Each row holds one of 13 crystals that contain gallium. The columns give estimated Vickers hardness and Debye temperature. The values come from calculations with SevenNet-0 in SevenNet.

```
crystal             estimated Vickers hardness (GPa)  elastic Debye temperature (K)
AlGaIn2Sb4 (Cm)                                  2.0                          167.8
Ga3InSb2As2 (Cmm2)                               2.6                          197.0
Ga2SbAs (P-4m2)                                  2.7                          207.2
Al2Ga5Sb4As3 (R3m)                               2.9                          221.1
GaInAsN (P3m1)                                   3.5                          250.4
AlGaInAs3 (Cm)                                   3.5                          251.2
Ga3InAs2P2 (Fmm2)                                4.2                          281.6
Ga5AsP4 (I-4m2)                                  4.3                          311.8
Al3GaIn6P10 (C2)                                 4.4                          312.4
Al3Ga2As5 (R3m)                                  4.7                          315.4
AlGa4P5 (Cm)                                     4.3                          336.6
Al3GaAs2P2 (Pm)                                  5.2                          378.8
GaB3P4 (P-43m)                                   6.3                          486.6
```

The Debye temperature ranges from 167.8 K for AlGaIn2Sb4 to 486.6 K for GaB3P4. A higher Debye temperature mostly goes with a higher estimated Vickers hardness. This is a tendency, not a strict rule. Compare AlGa4P5 with Al3GaIn6P10. The Debye temperature of AlGa4P5 is higher: 336.6 K against 312.4 K. The estimated Vickers hardness of AlGa4P5 is lower: 4.3 GPa against 4.4 GPa. Crystals that contain antimony number 4. Their Debye temperature averages 198.3 K. The rest average 325.0 K.